**The density and volume per atom of crystals of four elements**

Calculations with SevenNet-l3i5 in SevenNet 0.13.0 have given us the density and volume per atom of 10 crystals of four elements, which are set out in the table below. The mean atomic mass depends only on the formula, so it is not an outcome of the calculations.

| crystal | structure | mean atomic mass (u) | density (g/cm³) | volume per atom (Å³) |
|---|---|---|---|---|
| CsK3Ag4F12 | P422 | 45.5 | 4.4 | 17.3 |
| Cs2NaCoF6 | R-3m | 46.2 | 4.4 | 17.3 |
| MoTeSeO9 | Amm2 | 37.2 | 4.6 | 13.6 |
| Sr2NbFeO6 | P4/mmm | 42.0 | 5.3 | 13.2 |
| BaSrTi2O6 | Pmma | 41.7 | 5.4 | 12.7 |
| CsRbLu2Se4 | C2/m | 110.5 | 5.9 | 31.0 |
| HfAg2PbSe4 | I-4 | 114.7 | 6.1 | 31.2 |
| Ba2PrSbO6 | Fm-3m | 63.3 | 6.4 | 16.5 |
| PdRuSiGe | P2_1 | 77.1 | 8.8 | 14.5 |
| Bi4TeSeO4 | Cmmm | 110.6 | 9.2 | 20.0 |

As the volume per atom becomes larger, the mean atomic mass generally becomes higher as well, though a few crystals may depart from this pattern. The comparison between CsK3Ag4F12 and PdRuSiGe runs the other way. Although the volume per atom of CsK3Ag4F12 is larger, at 17.3 Å³ against 14.5 Å³, its mean atomic mass is lower, at 45.5 u against 77.1 u. The 4 crystals that contain selenium have a mean volume per atom of 23.9 Å³, against 15.2 Å³ for the remaining ones. Of all the entries, HfAg2PbSe4 shows the largest volume per atom, namely 31.2 Å³, and BaSrTi2O6 the smallest, namely 12.7 Å³.